Band gaps computed for crystals that contain barium

For 16 crystals that contain barium, the table reports band gaps as obtained from calculations with TPSS. These calculations were carried out in Quantum ESPRESSO. All calculations start from structures that had been relaxed with PBEsol. Mean atomic masses are fixed by the composition. They do not depend on the calculations.

| crystal | band gap (eV) | mean atomic mass (u) |
|---|---|---|
| Ba2ZrTiO6 (P4/mmm) | 2.06 | 51 |
| BaSrO4 (Amm2) | 2.79 | 48 |
| BaBC7 (Amm2) | 0.00 | 26 |
| BaHg (CsCl type) | 0.00 | 169 |
| BaS2 (I4/mmm) | 1.34 | 67 |
| Ba2HfTiO6 (Pmm2) | 2.58 | 60 |
| Ba2HfTiO6 (Amm2) | 3.00 | 60 |
| BaSrCa8 (P4/m) | 0.00 | 55 |
| BaO (rock salt) | 2.04 | 77 |
| BaAlPO3F2 (P-62c) | 0.53 | 35 |
| BaTiO3 (P4mm) | 2.07 | 47 |
| BaMoO3 (cubic perovskite) | 0.00 | 56 |
| BaSr2Ti3O9 (Cmmm) | 2.06 | 40 |
| Ba2TiMnO6 (P4/mmm) | 0.00 | 47 |
| BaAlBO3F2 (P-62c) | 6.77 | 33 |
| BaHF (half-Heusler) | 4.37 | 52 |

Knowing the band gap of a crystal in this table says little about its mean atomic mass. Crystals that contain fluorine number 3 in this table. Their mean band gap is 3.89 eV, compared with 1.38 eV for the others.

The calculations do not establish that all of these crystals can be made. Several exist only as theoretical structures.